## Table of minimum direct gap and mean nearest-neighbour distance for crystals that contain tellurium

Calculations with PBEsol in VASP 6.6.1 gave the minimum direct gap and mean nearest-neighbour distance listed here for 9 crystals that contain tellurium.

```
crystal	structure	minimum direct gap (eV)	mean nearest-neighbour distance (Å)
CdCu2SiTe4	Ama2	0.210	2.58
GaAgTeSe	Cc	0.222	2.53
MgAg2GeTe4	I-4	0.222	2.67
Cd8Te7Se	Pmm2	0.520	2.77
MgPb4Te3Se2	I-4m2	0.637	2.93
Pb3TeSe2	P-6m2	0.717	3.03
NaInTeSe	C2/m	1.416	2.85
Mg4Te3Se	Pmm2	2.003	2.68
Li4TeSeO8	Amm2	2.517	1.81
```

Pb3TeSe2 had the largest mean nearest-neighbour distance, 3.03 Å, and Li4TeSeO8 the smallest, 1.81 Å. Across the table, the mean nearest-neighbour distance gave no clear indication of the minimum direct gap. Although MgAg2GeTe4 and Mg4Te3Se were nearly equal in mean nearest-neighbour distance (2.67 Å, 2.68 Å), the minimum direct gap was 0.222 eV for MgAg2GeTe4 and 2.003 eV for Mg4Te3Se. These results did not establish that all the crystals can be made, and some of them exist only on paper.